The table below covers 7 crystals that contain nitrogen. Its columns give the minimum direct gaps. None of these values was measured. They come from WC calculations in Elk. Before these calculations, the structures had been relaxed with HSE06. No calculation is behind the mean atomic mass. You can read it off the formula.

```
crystal      structure  mean atomic mass (u)  minimum direct gap (eV)
Sc2AlInN4         P4mm                    36                     0.39
Mg3AsN           Pm-3m                    32                     1.52
Mg3PN            Pm-3m                    24                     1.74
YSc2InN4          P4mm                    44                     0.34
Mg3SbN           Pm-3m                    42                     0.99
Sc2GaInN4         P4mm                    41                     0.48
Al3B3SbP2N3       P31m                    28                     0.55
```

The largest minimum direct gap belongs to Mg3PN (1.74 eV). The smallest minimum direct gap belongs to YSc2InN4 (0.34 eV). In most cases a higher mean atomic mass goes with a smaller minimum direct gap. Take Mg3SbN and Sc2AlInN4. The mean atomic mass of Mg3SbN is higher, 42 u against 36 u. But its minimum direct gap is larger, 0.99 eV against 0.39 eV. The 3 crystals that contain magnesium have a mean minimum direct gap of 1.42 eV. For the others the mean is 0.44 eV.